# Crystals of space group P-3m1: calculated density, formation energy and mean nearest-neighbour distance

Using VASP 6.6.1 with PBEsol, we computed the density, formation energy and mean nearest-neighbour distance of 14 crystals of space group P-3m1, and the table reports the results. The mean atomic mass needs no calculation, since it follows from the chemical formula alone.

```
crystal     mean atomic mass (u)  density (g/cm³)  formation energy (eV/atom)  mean nearest-neighbour distance (Å)
Ti6C5N                     30.11              5.1                      -1.106                                 2.13
BaSr2Nb3O9                 49.02              6.2                      -2.975                                 2.18
Ba2TiNbO6                  51.14              5.7                      -2.929                                 2.19
LiFeS2                     31.73              3.8                      -0.798                                 2.33
Al2FeCo3                   47.77              7.1                      -0.433                                 2.42
ZnSn5O6                    62.91              7.1                      -0.940                                 2.42
Al3RhRu2                   64.33              8.1                      -0.813                                 2.57
NiAu2PdSn4                129.24             10.7                      -0.339                                 2.66
Au3Pd4Sn2                 139.33             11.7                       0.008                                 2.67
CrCuTe2                    92.69              7.5                      -0.043                                 2.74
InAu3Sn4                  147.57             10.2                      -0.142                                 2.83
In6Au2Sn                  133.51              8.8                      -0.152                                 2.87
Cs2MgHfBr6                 94.80              4.9                      -1.534                                 2.91
La2ScTl9                  180.18             11.3                      -0.312                                 3.26
```

The highest formation energy in the table belongs to Au3Pd4Sn2 (0.008 eV/atom), and the lowest to BaSr2Nb3O9 (-2.975 eV/atom). Crystals with a higher formation energy tend to have a higher density as well, although the trend is not strict.

An example that departs from the trend is LiFeS2. Its formation energy of -0.798 eV/atom lies above the -2.975 eV/atom of BaSr2Nb3O9, yet its density is lower: 3.8 g/cm³ against 6.2 g/cm³. For LiFeS2 and Al3RhRu2, the formation energy is nearly the same, -0.798 eV/atom and -0.813 eV/atom, whereas the density differs clearly, 3.8 g/cm³ compared with 8.1 g/cm³. Taking only the 3 crystals that contain oxygen, the mean formation energy comes to -2.281 eV/atom. Over all other entries it is -0.515 eV/atom.